Films that contain nitrogen: density of states near the Fermi level and work function

The table holds calculated density of states near the Fermi level and work function. It covers 8 films that contain nitrogen. The method is AM05, and the program is SIESTA. Before these calculations, all structures had been relaxed with r2SCAN.

```
crystal           crystal structure    film  DOS within 0.2 eV of the Fermi level (states/eV per atom)  work function (eV)
Ba2N(11-20)                    R-3m   7.9 Å                                                       0.30                 0.3
SrCaN(110)                     P2/m   6.3 Å                                                       0.43                 0.8
Hf6CN5(100)                    C2/m   6.8 Å                                                       0.26                 2.1
HfMoN2(11-20)                 P-6m2   3.6 Å                                                       0.69                 2.8
ZrHfN(100)                     Cmmm  11.2 Å                                                       0.71                 2.9
HfTiN(010)                     Cmmm  14.9 Å                                                       0.76                 3.0
Nb3CN2(001)                    Immm  18.8 Å                                                       0.43                 3.0
ScCu2N2Cl(11-20)              P-6m2   4.8 Å                                                       0.77                 4.5
```

The density of states near the Fermi level ranges from 0.26 states/eV per atom for Hf6CN5(100) to 0.77 states/eV per atom for ScCu2N2Cl(11-20). A higher density of states near the Fermi level tends to go with a larger work function. HfMoN2(11-20) and Nb3CN2(001) run against this tendency. The density of states near the Fermi level of HfMoN2(11-20) is higher, at 0.69 states/eV per atom against 0.43 states/eV per atom. Yet its work function is smaller, at 2.8 eV against 3.0 eV.